Calculated band gap, electron affinity and ionisation energy of 12 films with (11-20) faces. Method PBE, program Quantum ESPRESSO 7.5.

| crystal | crystal structure | film | band gap (eV) | electron affinity (eV) | ionisation energy (eV) |
|---|---|---|---|---|---|
| Ge2Sn(11-20) | P3m1 | 4.3 Å, H-capped | 1.49 | 3.5 | 5.0 |
| ScAlN2(11-20) | P3m1 | 8.4 Å | 2.11 | 2.2 | 4.3 |
| Si3Sn(11-20) | P3m1 | 8.1 Å, H-capped | 1.51 | 3.3 | 4.8 |
| GaP(11-20) | – | 8 Å, P at the surface | 1.75 | 3.8 | 5.6 |
| Si2GeSn(11-20) | P3m1 | 4.1 Å, H-capped | 2.72 | 2.7 | 5.5 |
| MgZn4Te5(11-20) | R3m | 6.6 Å | 1.81 | 3.5 | 5.3 |
| Zn5Se4S(11-20) | R3m | 6.0 Å | 1.99 | 3.8 | 5.8 |
| HgZnTe2(11-20) | R3m | 6.8 Å | 1.02 | 4.1 | 5.1 |
| AlInCu2O4(11-20) | P-3m1 | 4.7 Å | 0.35 | 4.2 | 4.6 |
| MgZnSe2(11-20) | P3m1 | 6.2 Å | 2.45 | 3.5 | 6.0 |
| GaInAsN(11-20) | P3m1 | 7.6 Å | 0.53 | 4.6 | 5.1 |
| Al5Ga5Sb4As6(11-20) | – | 10 Å, Sb at the surface | 0.40 | 4.2 | 4.6 |

- The largest band gap belongs to Si2GeSn(11-20) at 2.72 eV, the smallest band gap to AlInCu2O4(11-20) at 0.35 eV.
- Band gap tends to fall as electron affinity rises in this table.
- For Zn5Se4S(11-20) the electron affinity is larger than for Si3Sn(11-20) (3.8 eV, 3.3 eV), but the band gap is larger (1.99 eV, 1.51 eV).